**Results for crystals of space group Amm2 that contain oxygen: band gap and effective hole mass**

The following table holds calculated band gap and effective hole mass for 13 crystals of space group Amm2 that contain oxygen. The calculations used PBE and were run in CP2K 2026.2. The mean atomic mass is not a result of the calculations but follows directly from the formula.

| crystal | mean atomic mass (u) | band gap (eV) | hole mass (mₑ) |
|---|---|---|---|
| Y4ZrHfO10 | 49.1 | 4.4 | 1.65 |
| ZrHfSO3 | 58.3 | 1.3 | 0.91 |
| TaNbTl6O8 | 101.8 | 1.1 | 0.60 |
| NbPb2SbO6 | 72.5 | 1.5 | 0.41 |
| NbGaPb2O6 | 67.3 | 2.3 | 0.57 |
| KTi2BiO6 | 44.0 | 2.5 | 1.61 |
| Ba2NbBiO6 | 67.3 | 0.9 | 0.22 |
| KScZr2O6 | 36.2 | 3.3 | 1.83 |
| ZrHf2Pb3O9 | 80.9 | 2.6 | 0.56 |
| SrZr3Pb2O9 | 61.3 | 3.1 | 1.79 |
| Ba3Ti2PbO9 | 57.3 | 1.3 | 1.48 |
| Zr2HfSnO8 | 50.6 | 2.7 | 1.56 |
| BaZr3Pb2O9 | 64.6 | 3.2 | 1.78 |

The band gap ranges from 0.9 eV for Ba2NbBiO6 to 4.4 eV for Y4ZrHfO10. A larger band gap is, for the most part, accompanied by a larger effective hole mass. Compare ZrHf2Pb3O9 and Ba3Ti2PbO9: the first has the larger band gap, 2.6 eV against 1.3 eV, but its effective hole mass is smaller, 0.56 mₑ against 1.48 mₑ. Among the crystals, 7 contain zirconium. Their band gaps average 2.9 eV, those of the others 1.6 eV.